What we had here were 9 films that contain tin, and for each of them we calculated the mean nearest-neighbour distance and surface energy with SevenNet-0, using SevenNet.

```
crystal          crystal structure    film  mean nearest-neighbour distance (Å)  surface energy (J/m²)
Sn3Te2Se(10-10)              P-3m1  15.1 Å                               2.9549                   0.19
Mg2Sn(111)            antifluorite   7.9 Å                               2.8900                   0.48
Sn3PbO8(010)                  Cmmm   3.4 Å                               2.0558                   0.99
SnS(010)                      Pnma   4.0 Å                               2.5479                   0.17
NiCu2Sn(010)                P2_1/m   4.3 Å                               2.5339                   0.93
Fe3Sn(0001)               P6_3/mmc   8.5 Å                               2.5203                   1.25
LiPt2Sn(10-10)            P6_3/mmc   7.8 Å                               2.6407                   1.03
AuSn4(001)                    Ccce   6.7 Å                               2.7866                   0.22
TiFe2Sn(110)               Heusler   8.4 Å                               2.5159                   1.52
```

As a tendency rather than a strict rule, the crystals with the larger mean nearest-neighbour distances had the lower surface energies. One exception was Mg2Sn(111) against SnS(010). Mg2Sn(111) had the larger mean nearest-neighbour distance (2.8900 Å against 2.5479 Å), yet its surface energy was higher, 0.48 J/m² against 0.17 J/m². Likewise, when we put Fe3Sn(0001) next to Sn3PbO8(010), Fe3Sn(0001) had the larger mean nearest-neighbour distance at 2.5203 Å compared with 2.0558 Å, but for surface energy it was the other way round from what the trend suggested, with 1.25 J/m² for Fe3Sn(0001) being higher than 0.99 J/m² for Sn3PbO8(010). With almost equal mean nearest-neighbour distances (2.5479 Å for SnS(010), 2.5159 Å for TiFe2Sn(110)), the two still differed clearly in surface energy, 0.17 J/m² against 1.52 J/m². Looking down the surface energy column, TiFe2Sn(110) came out on top with 1.52 J/m², while SnS(010) was at the other end with 0.17 J/m².